# Results for crystals that contain antimony: minimum direct gap, formation energy and volume per atom

For 10 crystals that contain antimony, the minimum direct gap, formation energy and volume per atom were calculated with PBEsol in VASP. The results follow. Unlike the other columns, the mean atomic mass requires no calculation, only the formula.

```
crystal	minimum direct gap (eV)	formation energy (eV/atom)	volume per atom (Å³)	mean atomic mass (u)
Al4BiSbP2 (Pmm2)	0.2	-0.202	25.0	62.58
Zn2SiSnSb4 (I-4)	0.2	0.026	29.1	95.57
NaSbTe2 (P3m1)	0.4	-0.271	38.1	99.99
Sr2NbSbO6 (Pmm2)	1.3	-2.463	15.9	48.59
Sb4N3F3 (C2/m)	0.3	-0.620	15.3	58.61
CaZnSbF (P4/nmm)	0.3	-1.722	19.5	61.55
CuSbC2O6 (R-3)	1.0	-1.144	11.1	30.53
K3SbS3 (R3c)	2.6	-0.971	29.1	47.89
Na3SbO4 (I-43m)	2.4	-1.518	13.5	31.84
BiSbTe2Se (Cm)	0.2	-0.219	30.7	132.98
```

The formation energy and the minimum direct gap broadly move in opposite directions across the table. Compare K3SbS3 and CaZnSbF. The formation energy is higher for K3SbS3 (−0.971 eV/atom) than for CaZnSbF (−1.722 eV/atom), while the minimum direct gap is larger for K3SbS3 (2.6 eV) than for CaZnSbF (0.3 eV). Crystals that contain oxygen, 3 in number, show a mean formation energy of −1.708 eV/atom, while the others show −0.568 eV/atom.